Table of minimum direct gap and volume per atom for crystals of space group Pmm2

The minimum direct gap and volume per atom in the following table are calculated values. They were obtained with r2SCAN in VASP 6.6.1 for 9 crystals of space group Pmm2.

| crystal | minimum direct gap (eV) | volume per atom (Å³) |
|---|---|---|
| KGaSO | 0.561 | 20.5 |
| AlAgTeS | 0.353 | 25.5 |
| BaSrTiPbO6 | 2.164 | 14.1 |
| BaCaAsI | 1.290 | 48.0 |
| ZnHgTeSe | 0.191 | 28.9 |
| AlCuSeS | 1.563 | 19.8 |
| KScSn2O6 | 2.293 | 13.6 |
| ZrPbBi2O6 | 1.467 | 17.5 |
| W3MoO12 | 0.674 | 14.0 |

As a tendency, a crystal with a larger volume per atom has a smaller minimum direct gap. AlCuSeS and W3MoO12 go against this tendency. The volume per atom is 19.8 Å³ for AlCuSeS and 14.0 Å³ for W3MoO12, so it is larger for AlCuSeS, but the minimum direct gap of AlCuSeS is larger: 1.563 eV compared with 0.674 eV. Among the crystals in the table, 5 contain oxygen. Their mean volume per atom is 15.9 Å³, compared with 30.6 Å³ for all others.